Here we turn to 9 crystals of space group Cm that contain nitrogen. Their effective electron mass and band gap, as calculated with LDA in CP2K 2026.2, are listed in the table that follows.

```
crystal     electron mass (mₑ)  band gap (eV)
Si2GeSn3N8               0.321          1.423
YScAl2N4                 0.330          0.795
ScGaIn2N4                0.153          1.072
ScIn2BN4                 0.187          0.750
Ga3AlN4                  0.221          2.517
ZrGePb2N4                0.474          1.666
Al3InN4                  0.260          2.443
Y2Sc4InN7                0.315          0.400
Al3GaIn2N6               0.223          1.792
```

For these crystals, knowing the band gap tells us little about the effective electron mass, since the two are not clearly related here. For the 4 crystals that contain scandium, the mean band gap is 0.754 eV, and for all the others it is 1.968 eV. Of the crystals in the table, Ga3AlN4 has the largest band gap, 2.517 eV, and Y2Sc4InN7 the smallest, 0.400 eV.